Calculated mean nearest-neighbour distance and surface energy for films with (111) faces

The table lists mean nearest-neighbour distance and surface energy for 10 films with (111) faces, calculated with PET-MAD-S 1.6 in UPET.

| crystal | crystal structure | film | mean nearest-neighbour distance (Å) | surface energy (J/m²) |
|---|---|---|---|---|
| Pd3Sn(111) | Cu3Au type | 7.0 Å | 2.7877 | 1.3 |
| W(111) | Pm-3n | 5.5 Å | 2.6166 | 3.9 |
| Au(111) | fcc | 4.7 Å | 2.9317 | 0.8 |
| Al(111) | fcc | 14.0 Å | 2.8244 | 1.0 |
| Cu3Pt(111) | Cu3Au type | 10.6 Å | 2.5787 | 1.7 |
| Zr3Al(111) | Cu3Au type | 7.5 Å | 3.0053 | 1.8 |
| ZnAl3(111) | Cu3Au type | 9.3 Å | 2.8068 | 0.9 |
| Rb2SbBr6(111) | Fm-3m | 6.1 Å | 2.8800 | 0.1 |
| Ga2Au(111) | antifluorite | 3.5 Å | 2.5647 | 0.7 |
| Ru(111) | fcc | 8.8 Å | 2.5743 | 2.3 |

In this set, mean nearest-neighbour distance does not follow surface energy in any clear way. Surface energy spans from 0.1 J/m² for Rb2SbBr6(111) to 3.9 J/m² for W(111).